For 7 crystals of space group P4mm, the formation energy and volume per atom were calculated at the AM05 level in Quantum ESPRESSO. The results are tabulated below. Unlike the other columns, the mean atomic mass came directly from the composition.

```
crystal  formation energy (eV/atom)  mean atomic mass (u)  volume per atom (Å³)
BaTiO3                       −3.098                    47                 12.90
KNbO3                        −2.490                    36                 12.94
LiNbO3                       −2.480                    30                 12.58
NaNbO3                       −2.452                    33                 12.49
CsNbO3                       −2.422                    55                 17.98
BaTiS3                       −1.605                    56                 21.82
BaTiSe3                      −1.421                    84                 25.19
```

The volume per atom ranged from 12.49 Å³ for NaNbO3 to 25.19 Å³ for BaTiSe3. A higher mean atomic mass mostly went together with a larger volume per atom. BaTiO3 and KNbO3 went against this trend. BaTiO3 had the higher mean atomic mass of the two (47 u against 36 u), yet its volume per atom was smaller: 12.90 Å³ against 12.94 Å³. The mean volume per atom was 14.00 Å³ among the 4 crystals that contain niobium and 19.97 Å³ among the rest. Down the series LiNbO3 12.58 Å³, NaNbO3 12.49 Å³, KNbO3 12.94 Å³, only one element changed, but the volume per atom went up at some steps and down at others.